Formation energy and maximum atomic spin moment across a set of crystals that contain nickel

This table collects calculated values for 7 crystals that contain nickel. The properties shown are formation energy and maximum atomic spin moment, and every value comes from PBE calculations in VASP 6.6.1.

| crystal | formation energy (eV/atom) | max. spin moment of an atom (μB) |
|---|---|---|
| Y3In4Ni4 (Immm) | -0.32 | 0.0 |
| Hf4NiBi2 (I4/mcm) | -0.27 | 0.0 |
| InCoNi21Si6 (F-43m) | -0.23 | 2.0 |
| MgNiSe2 (Cm) | -0.60 | 0.6 |
| Mn7FeNi8 (Fmmm) | -0.03 | 3.5 |
| Nb9Mn2Ni2Ge (I4/mcm) | -0.15 | 2.0 |
| TiV2Co6Ni3 (R-3m) | -0.25 | 0.7 |

Among these crystals, the formation energy is highest for Mn7FeNi8, where it reaches -0.03 eV/atom. It is lowest for MgNiSe2, at -0.60 eV/atom. There is a tendency in the table: where the maximum atomic spin moment is larger, the formation energy is usually higher as well. It is a tendency, not a strict law, so some crystals may not follow it. MgNiSe2 does not follow this pattern. Its maximum atomic spin moment of 0.6 μB is larger than the 0.0 μB of Hf4NiBi2, yet its formation energy, -0.60 eV/atom, is lower than that of Hf4NiBi2 (-0.27 eV/atom).

We should add that whether every one of these crystals can be made is not something these calculations reveal. Some of them are only on paper.